The minimum direct gaps of 12 crystals that contain oxygen appear in the table that follows. They come from calculations with vdW-DF-cx, carried out in VASP. All geometries were taken from earlier relaxations with rVV10. Unlike the other columns, the mean atomic mass needs no calculation beyond the formula itself.

```
crystal,mean atomic mass (u),minimum direct gap (eV)
GePbO2 (P4/nmm),77.96,1.59
CdSn3O4 (P4mm),66.57,1.29
GeSn3O4 (P4mm),61.59,1.58
ZnSn3O4 (P4mm),60.69,1.64
GeSnO2 (P4/nmm),55.83,1.91
MgSn3O4 (P4mm),55.55,1.79
ZnWO4 (C2/c),52.20,3.29
PdPtSe4O10 (P-1),48.59,0.61
MgHfGe2O5 (P3m1),47.56,1.00
MgGeO2 (P4/nmm),32.23,1.08
MgSiGe2O5 (P3m1),30.85,0.41
H4CN2O (P2_12_12),7.51,5.45
```

No clear tendency links the minimum direct gaps to the mean atomic masses of these crystals. Looking down the minimum direct gap column, the values run from 0.41 eV for MgSiGe2O5 up to 5.45 eV for H4CN2O.